Table contents: surface energy and density of states near the Fermi level of 10 films with (100) faces that contain cobalt, from PBE calculations performed with Quantum ESPRESSO.

| crystal | crystal structure | film | surface energy (J/m²) | DOS within 0.2 eV of the Fermi level (states/eV per atom) |
|---|---|---|---|---|
| Co2NiIr(100) | P2_1/m | 10.3 Å | 2.517 | 1.244 |
| CoNiSi2(100) | Pmn2_1 | 4.7 Å | 1.949 | 0.583 |
| CoPtW2P2(100) | Pmn2_1 | 4.0 Å | 1.818 | 1.032 |
| HfCo2Si2(100) | I4/mmm | 9.3 Å | 2.575 | 0.888 |
| VCoCu(100) | I4mm | 6.0 Å | 2.477 | 1.213 |
| CoNiSi4(100) | P4/nmm | 7.6 Å | 1.461 | 0.416 |
| YCoCuP2(100) | I-4m2 | 7.7 Å | 1.393 | 0.571 |
| CoCu(100) | C2/m | 12.3 Å | 1.546 | 0.896 |
| Co2SiGe(100) | C2/m | 17.3 Å | 1.702 | 0.614 |
| Al5Co2(100) | C2/m | 8.4 Å | 1.562 | 0.421 |

- The highest density of states near the Fermi level is found for Co2NiIr(100), the lowest density of states near the Fermi level for CoNiSi4(100).
- The data show a general trend of surface energy rising with density of states near the Fermi level.
- For CoCu(100) and CoNiSi2(100) the trend does not hold: CoCu(100) has the higher density of states near the Fermi level (0.896 states/eV per atom, 0.583 states/eV per atom for CoNiSi2(100)), and its surface energy of 1.546 J/m² is lower than the 1.949 J/m² of CoNiSi2(100).